We report here the outward shift of the neighbours and defect formation energy of 10 gallium vacancies, as calculated at the SevenNet-0 level in SevenNet.

```
crystal    crystal structure                                                defect  mean outward shift of neighbours (Å)  defect formation energy (eV)
AlGaIn2N4                I-4                          Ga vacancy, cell of 31 atoms                                 0.178                          7.52
VGaC2                    R3m                          Ga vacancy, cell of 27 atoms                                 0.015                          4.08
Li3Ga2Ag3              P-6m2            Ga vacancy (site 1 of 2), cell of 23 atoms                                −0.001                          0.76
Ga3Co2Ir              P4/mmm  Ga vacancy (next to 8 Co and 6 Ga), cell of 23 atoms                                −0.016                          1.72
Ga2SbAs                  R3m  Ga vacancy (next to 3 As and 1 Sb), cell of 27 atoms                                −0.182                          1.67
AlGa2As3                  Cm            Ga vacancy (site 4 of 4), cell of 23 atoms                                −0.249                          2.19
Ga3AlAs4                Amm2            Ga vacancy (site 1 of 2), cell of 31 atoms                                −0.271                          2.09
GaAs             zinc blende                          Ga vacancy, cell of 31 atoms                                −0.288                          1.94
GaAlP2                  P3m1                          Ga vacancy, cell of 35 atoms                                −0.291                          2.92
GaSe                       –                   Ga vacancy, sheet, cell of 63 atoms                                −0.351                          1.99
```

Within this set, the outward shift of the neighbours does not vary with the defect formation energy in any systematic way. Defect energies refer to neutral defects and to atoms exchanged with the pure elements.